Band gap, effective electron mass and effective hole mass for a set of crystals of space group Cm that contain chlorine

We calculate the band gap, effective electron mass and effective hole mass of 8 crystals of space group Cm that contain chlorine. We use PBEsol and run the calculations in VASP 6.6.1. The table below shows the results. Band gaps calculated with PBEsol are usually smaller than measured ones.

```
crystal	band gap (eV)	electron mass (mₑ)	hole mass (mₑ)
Cs3Mg3BrCl8	4.63	0.39	1.469
Rb2BrClO6	3.90	0.84	2.323
KYHg2Cl8	1.95	0.86	5.629
Ag10P2S8ICl3	1.23	0.21	1.094
Rb3Ge3I6Br2Cl	0.52	0.12	0.073
BaSr3Mg2P3Cl3	0.48	0.29	1.092
Rb3Ge3I6BrCl2	0.48	0.10	0.062
CsAuBr2Cl	0.31	0.12	0.107
```

Crystals with a larger effective hole mass mostly have a larger effective electron mass as well. An exception is Ag10P2S8ICl3 against BaSr3Mg2P3Cl3. Its effective hole mass is larger (1.094 mₑ against 1.092 mₑ), yet its effective electron mass is smaller (0.21 mₑ against 0.29 mₑ). At the top of the effective hole mass scale stands KYHg2Cl8, with 5.629 mₑ. At the bottom stands Rb3Ge3I6BrCl2, with 0.062 mₑ. Group the crystals. Those that contain bromine (5 of them) average 0.807 mₑ in effective hole mass. The remaining ones average 2.605 mₑ.